**Computed work function and density of states near the Fermi level of films that contain tungsten**

I calculated work function and density of states near the Fermi level for 11 films that contain tungsten with revPBE, using SIESTA. The results are collected in the table below. Before these calculations, I had relaxed the crystal structures with PBE.

| crystal | crystal structure | film | work function (eV) | DOS within 0.2 eV of the Fermi level (states/eV per atom) |
|---|---|---|---|---|
| W4Mo(010) | Fmmm | 4.5 Å | 4.242 | 1.01 |
| Al5W(10-10) | P6_322 | 4.3 Å | 4.194 | 0.69 |
| WO2(100) | rutile | 10.0 Å | 5.641 | 0.34 |
| TaNbWSi6(001) | – | 13 Å, Nb at the surface | 3.732 | 0.53 |
| WSiGe(010) | Pmmn | 4.0 Å | 4.397 | 1.10 |
| Zr3RuW2Si3(010) | – | 12 Å, Si at the surface | 3.410 | 0.75 |
| Zr3PtRuW2Si2(010) | – | 12 Å, Pt at the surface | 3.558 | 0.71 |
| TiW4(0001) | R-3m | 9.2 Å | 3.512 | 0.81 |
| Co3W(111) | Cu3Au type | 8.3 Å | 4.684 | 1.03 |
| WN(11-20) | WC type | 8.6 Å | 4.160 | 0.53 |
| Cu5W(10-10) | P6_322 | 7.8 Å | 3.832 | 0.84 |

Of all the crystals, WSiGe(010) has the highest density of states near the Fermi level, at 1.10 states/eV per atom, and WO2(100) has the lowest, at 0.34 states/eV per atom. I see no clear relation between the density of states near the Fermi level and the work function in this table.